Crystals that contain antimony: volume per atom, longitudinal speed of sound and maximum zone-centre phonon frequency without LO shift

The table below lists the volume per atom, longitudinal speed of sound and maximum zone-centre phonon frequency without LO shift of 15 crystals that contain antimony, all calculated with LDA in CP2K 2026.2.

| crystal | structure | volume per atom (Å³) | longitudinal speed of sound (km/s) | max. phonon at Γ, no LO shift (cm⁻¹) |
|---|---|---|---|---|
| Sb4TeSe5 | Cm | 26.653 | 3.59 | 200.3 |
| Al3BiSbAs | P3m1 | 27.054 | 4.47 | 355.8 |
| SnSb2Te2Se2 | R-3m | 27.375 | 3.64 | 166.1 |
| Al2SbAs | Pmn2_1 | 25.198 | 5.24 | 369.1 |
| AlSb | wurtzite | 28.377 | 4.75 | 327.1 |
| SbAs3 | Pm | 22.870 | 3.94 | 219.3 |
| AlGaSbAs | I2_12_12_1 | 25.029 | 4.86 | 358.1 |
| In4SbAsP2 | P-42m | 27.668 | 4.24 | 301.6 |
| In4Sb3P | Pmm2 | 31.312 | 3.84 | 299.6 |
| Al4SbAs3 | Cm | 23.748 | 5.53 | 368.1 |
| In4Sb3P | P-4m2 | 31.357 | 3.84 | 280.3 |
| InAlSb2 | P-4m2 | 30.903 | 4.11 | 316.4 |
| AlGa4Sb5 | Imm2 | 27.909 | 4.32 | 323.0 |
| Ca4Sb2O | I4/mmm | 24.057 | 5.12 | 379.4 |
| Ga3InSb3As | Cm | 27.712 | 4.14 | 248.2 |

Crystals with a higher longitudinal speed of sound mostly also have a higher maximum zone-centre phonon frequency without LO shift. Al4SbAs3 and Ca4Sb2O depart from this pattern. The longitudinal speed of sound is higher for Al4SbAs3 (5.53 km/s) than for Ca4Sb2O (5.12 km/s), yet the maximum zone-centre phonon frequency without LO shift of Al4SbAs3, at 368.1 cm⁻¹, is lower than the 379.4 cm⁻¹ found for Ca4Sb2O. Ga3InSb3As compared with In4Sb3P (Pmm2) does not follow the tendency either. With 4.14 km/s against 3.84 km/s, Ga3InSb3As has the higher longitudinal speed of sound, yet Ga3InSb3As has a maximum zone-centre phonon frequency without LO shift of 248.2 cm⁻¹, which is lower than the 299.6 cm⁻¹ we got for In4Sb3P (Pmm2). The 7 crystals that contain aluminium have a mean maximum zone-centre phonon frequency without LO shift of 345.4 cm⁻¹, compared with 261.9 cm⁻¹ for the others.

Compared with measurements, LDA usually gives slightly smaller volumes and therefore slightly higher densities.